Using PBE in the unnamed code, we calculated the density of states near the Fermi level, outward shift of the neighbours, maximum shift of a host atom and defect formation energy of 9 point defects in crystals that contain titanium, and the results are listed below.

| crystal | crystal structure | defect | DOS within 0.4 eV of the Fermi level (states/eV per atom) | mean outward shift of neighbours (Å) | max. shift of a host atom (Å) | defect formation energy (eV) |
|---|---|---|---|---|---|---|
| TiMo7N8 | P3m1 | Ti-on-Mo antisite (site 1 of 3), cell of 32 atoms | 0.5 | -0.015 | 0.053 | -2.333 |
| TiVSi2 | Pmmm | Ti-on-V antisite, cell of 32 atoms | 0.7 | 0.035 | 0.052 | -0.408 |
| ZrTiSi4 | F222 | Ti-on-Zr antisite, cell of 36 atoms | 0.4 | -0.059 | 0.072 | -0.044 |
| MgTiSnTe4 | – | Ti vacancy, sheet, cell of 27 atoms | 0.4 | 0.007 | 0.474 | 1.781 |
| Zr3TiN4 | P4/mmm | Ti vacancy, +0.75% biaxial strain in the (001) plane, cell of 31 atoms | 0.3 | 0.126 | 0.132 | 2.231 |
| LuTiSi | P4/nmm | Ti vacancy, cell of 23 atoms | 1.1 | -0.030 | 0.127 | 2.582 |
| Ti3WSi3Ge | Pm | Ti vacancy (next to 2 Ge, 4 Si and 6 Ti), cell of 31 atoms | 0.7 | -0.055 | 0.177 | 2.618 |
| TiSiGe | C2/c | Ti vacancy, cell of 35 atoms | 0.4 | -0.042 | 0.192 | 3.338 |
| Ba3Ti2TaO9 | P-3m1 | Ba vacancy (site 1 of 2), cell of 29 atoms | 0.0 | 0.028 | 0.248 | 3.572 |

A higher defect formation energy mostly comes with a larger maximum shift of a host atom in this table, though not in every case. Exceptions exist. For the Ti vacancy in Ti3WSi3Ge, the defect formation energy is 2.618 eV and the maximum shift of a host atom 0.177 Å, for the Ti vacancy in MgTiSnTe4 they are 1.781 eV and 0.474 Å, so the defect formation energy of the Ti vacancy in Ti3WSi3Ge is higher while its maximum shift of a host atom is smaller. At the top end of the defect formation energy range sits the Ba vacancy in Ba3Ti2TaO9 with 3.572 eV, and at the bottom end sits the Ti-on-Mo antisite in TiMo7N8 with -2.333 eV. Every defect is neutral. The energies count atoms as exchanged with the pure elements.